Density, formation energy and band gap of crystals of space group R-3c that contain oxygen

Calculations with PBEsol in VASP give the density, formation energy and band gap of 8 crystals of space group R-3c that contain oxygen, collected in the table below. No calculation was needed for the mean atomic mass, which the formula determines.

| crystal | density (g/cm³) | formation energy (eV/atom) | band gap (eV) | mean atomic mass (u) |
|---|---|---|---|---|
| HgPbO3 | 10.7 | -0.6734 | 0.0 | 91.2 |
| SrSnO3 | 6.4 | -2.3471 | 1.9 | 50.9 |
| SrTiO3 | 5.2 | -3.2858 | 1.9 | 36.7 |
| HfHgO3 | 11.0 | -2.2790 | 1.4 | 85.4 |
| CdSeO3 | 5.5 | -0.5753 | 0.0 | 47.9 |
| HgGeO3 | 9.9 | -1.0878 | 0.0 | 64.2 |
| LiZn3SbO6 | 5.5 | -1.4730 | 1.5 | 38.3 |
| Hf3O | 13.7 | -1.4690 | 0.0 | 137.9 |

As a rule, the band gap falls as the formation energy rises in this table. LiZn3SbO6 and HfHgO3 go against this tendency. LiZn3SbO6 has the higher formation energy (-1.4730 eV/atom against -2.2790 eV/atom), yet its band gap is larger than that of HfHgO3: 1.5 eV compared with 1.4 eV.

With PBEsol, calculated band gaps tend to fall below the measured values.